**Calculated band gap and electron affinity of sheets that contain hafnium**

Calculations with r2SCAN in VASP supply the band gap and electron affinity of the 14 sheets that contain hafnium gathered in the following table. The crystal structures had been relaxed with PBEsol before these calculations.

| crystal | band gap (eV) | electron affinity (eV) |
|---|---|---|
| Hf3Te2Se2S2 | 0.0 | 4.8 |
| Hf4TiSe10 | 0.3 | 5.3 |
| HfSn3Se8 | 0.6 | 5.7 |
| Hf4SnSe10 | 0.6 | 5.3 |
| ZrHfSn2S8 | 0.6 | 6.2 |
| HfSnS4 | 0.7 | 6.2 |
| ZrHf2Se6 | 0.8 | 5.0 |
| Hf2TiS6 | 0.8 | 5.6 |
| ZrHf2TiS8 | 0.9 | 5.6 |
| HfSe2 | 1.2 | 5.5 |
| HfS2 | 1.4 | 5.8 |
| Hf2SnS6 | 1.4 | 5.4 |
| ZrHf2S6 | 1.5 | 5.2 |
| Zr2HfSnO8 | 3.4 | 5.0 |

In this table the electron affinity and the band gap show no clear relation. The band gap ranges from 0.0 eV for Hf3Te2Se2S2 to 3.4 eV for Zr2HfSnO8.